# Crystals of space group P3m1 and their minimum direct gaps

GPAW calculations with LDA supplied the minimum direct gaps of the 8 crystals of space group P3m1 tabulated below. The column of mean atomic masses is taken from the formulas and not from the calculations.

```
crystal     mean atomic mass (u)  minimum direct gap (eV)
MgZnSe2                    61.91                      1.6
HfTiGeO6                   43.89                      1.5
MgCdSe2                    73.66                      1.3
ZnPbTeSe                  119.79                      1.0
Mg5CdTe3S3                 59.41                      0.7
ZnCd5Te6                  116.09                      0.6
Al2SbP                     51.67                      0.3
MgHgSe2                    95.71                      0.3
```

With each step down the group, the minimum direct gap decreases: MgZnSe2 1.6 eV, MgCdSe2 1.3 eV, MgHgSe2 0.3 eV. The minimum direct gap gives little guide to the mean atomic mass here.